For 8 crystals that contain oxygen, the minimum direct gaps below were calculated with G0W0@PBE in VASP. Before these calculations, each structure was relaxed with HSE06. Mean atomic masses are taken from the formula and were not calculated.

\begin{tabular}{lrrr}
\hline
crystal & structure & mean atomic mass (u) & minimum direct gap (eV) \\
\hline
NaScO2 & R-3m & 25 & 3.284 \\
ZnO & P6\_3mc & 41 & 1.829 \\
Li2LaAlO4 & C2/m & 30 & 4.627 \\
ScAgO2 & R-3m & 46 & 4.071 \\
Cd4SiGeO8 & P2/m & 48 & 1.840 \\
BaTi2PbO6 & Pmm2 & 54 & 4.113 \\
LaAlAg2O4 & C2/m & 56 & 2.723 \\
LaAlAu2O4 & C2/m & 78 & 2.451 \\
\hline
\end{tabular}

Li2LaAlO4 has the largest minimum direct gap in the table (4.627 eV), and ZnO has the smallest (1.829 eV). Knowing the mean atomic mass of a crystal in this table says little about its minimum direct gap.